The table lists the maximum shift of a host atom, defect formation energy and outward shift of the neighbours of 10 point defects in crystals that contain bromine, calculated with PBEsol in VASP 6.6.1.

\begin{tabular}{lrrrrr}
\hline
crystal & crystal structure & defect & max. shift of a host atom (Å) & defect formation energy (eV) & mean outward shift of neighbours (Å) \\
\hline
NaAg2IBr2 & P3m1 & I vacancy, cell of 23 atoms & 0.94 & 2.36 & -0.46 \\
Zn2PBr & R3m & P-on-Br antisite, cell of 28 atoms & 0.63 & 1.13 & -0.43 \\
LiAlBr4 & Cmmm & Li-on-Al antisite, cell of 48 atoms & 0.50 & 2.41 & 0.11 \\
Cs2ScCoBr6 & P-3m1 & Br vacancy, cell of 29 atoms & 0.40 & 3.18 & -0.06 \\
CdSbS2Br & C2/m & Br vacancy, cell of 29 atoms & 0.31 & 2.59 & 0.31 \\
RbKIBr & P4/mmm & Br vacancy, cell of 31 atoms & 0.26 & 4.03 & 0.12 \\
Cs2BrCl & P4/mmm & Cs vacancy, cell of 31 atoms & 0.25 & 4.55 & 0.12 \\
CrAsBr & R3m & As-on-Br antisite (site 1 of 2), cell of 24 atoms & 0.23 & 1.68 & -0.23 \\
PbHBrO & Pnma & Pb-on-Br antisite, cell of 32 atoms & 0.22 & 4.39 & 0.16 \\
InBr & Cmcm & In vacancy, cell of 23 atoms & 0.10 & -0.77 & 0.02 \\
\hline
\end{tabular}

The highest defect formation energy in the table belongs to the Cs vacancy in Cs2BrCl (4.55 eV), the lowest defect formation energy to the In vacancy in InBr (-0.77 eV). A larger outward shift of the neighbours is, for most entries, accompanied by a higher defect formation energy. One exception concerns the In vacancy in InBr and the I vacancy in NaAg2IBr2. The outward shift of the neighbours is larger for the In vacancy in InBr (0.02 Å) than for the I vacancy in NaAg2IBr2 (-0.46 Å), whereas the defect formation energy is lower for the In vacancy in InBr (-0.77 eV) than for the I vacancy in NaAg2IBr2 (2.36 eV). Likewise, the Br vacancy in CdSbS2Br combines a larger outward shift of the neighbours than the Cs vacancy in Cs2BrCl (0.31 Å versus 0.12 Å) with a lower defect formation energy (2.59 eV versus 4.55 eV). The defects are neutral, and their energies refer to atoms exchanged with the pure elements.